## Films that contain niobium: band gap and surface energy

For 11 films that contain niobium we computed the band gap and surface energy at the r2SCAN+rVV10 level in the unnamed code. The results are given in the following table.

```
crystal          crystal structure    film  band gap (eV)  surface energy (J/m²)
NbN(11-20)                 WC type   5.8 Å          0.000                  3.461
NbWMo2(010)                   Cmm2   9.1 Å          0.000                  3.304
Nb2Ni(100)                  I4/mcm  12.3 Å          0.000                  2.964
Nb8In(110)                  I4/mmm  13.9 Å          0.000                  2.852
Nb2Al3Cu(10-10)           P6_3/mmc  13.3 Å          0.000                  2.481
Ba2YNbO6(110)                Fm-3m  12.0 Å          2.842                  1.584
NbNiO4(001)                   P2/c   9.9 Å          0.574                  1.423
NbAlO4(010)                   Pbcn   5.6 Å          4.345                  1.064
Nb2O5(010)                    Pmmn   6.4 Å          2.312                  0.963
NbVO5(010)                      Cm   3.7 Å          2.613                  0.689
LiNbO3(0001)                   R-3   4.7 Å          4.550                  0.471
```

On the whole, the band gap goes down as the surface energy goes up: where the surface energy is higher, the band gap is mostly smaller. The trend does not hold for Ba2YNbO6(110) and Nb2O5(010). The surface energy is 1.584 J/m² for Ba2YNbO6(110) and 0.963 J/m² for Nb2O5(010), while the band gap is 2.842 eV for Ba2YNbO6(110), which is larger than the 2.312 eV of Nb2O5(010). On average, the surface energy is 1.032 J/m² for the 6 crystals that contain oxygen and 3.012 J/m² for all others.